**Calculated minimum direct gap and effective hole mass: crystals of space group P3m1**

The table below collects the minimum direct gap and effective hole mass for 16 crystals of space group P3m1, computed with LDA in CP2K 2026.2.

```
crystal     minimum direct gap (eV)  hole mass (mₑ)
Si3SnO8                       3.585           1.858
ScAlBN3                       2.617           1.317
Si4SnC5                       2.402           0.606
Si5PbC6                       2.260           0.609
Al2AsP                        1.938           0.333
Al5BPN5                       1.759           0.400
ScAl2InN4                     1.686           0.592
Al5GaAs3P3                    1.507           0.288
YAgSe2                        1.473           0.372
TiSi2C3                       1.187           0.689
Pb4TeSeS2                     1.057           0.382
AlGaInP3                      1.016           0.238
Al5Ga3As8                     0.877           0.199
Al2InAs3                      0.862           0.162
Ag4I3Cl                       0.773           0.540
MgZnHgS3                      0.730           0.304
```

- On the whole, effective hole mass and minimum direct gap go up together, in the sense that crystals whose effective hole mass is larger mostly have a larger minimum direct gap.
- Not every pair fits. With 0.540 mₑ, Ag4I3Cl has a larger effective hole mass than Al5GaAs3P3 (0.288 mₑ), and still its minimum direct gap of 0.773 eV is smaller than that of Al5GaAs3P3, 1.507 eV.
- The 4 crystals that contain silicon have a mean effective hole mass of 0.941 mₑ, and the rest a mean of 0.427 mₑ.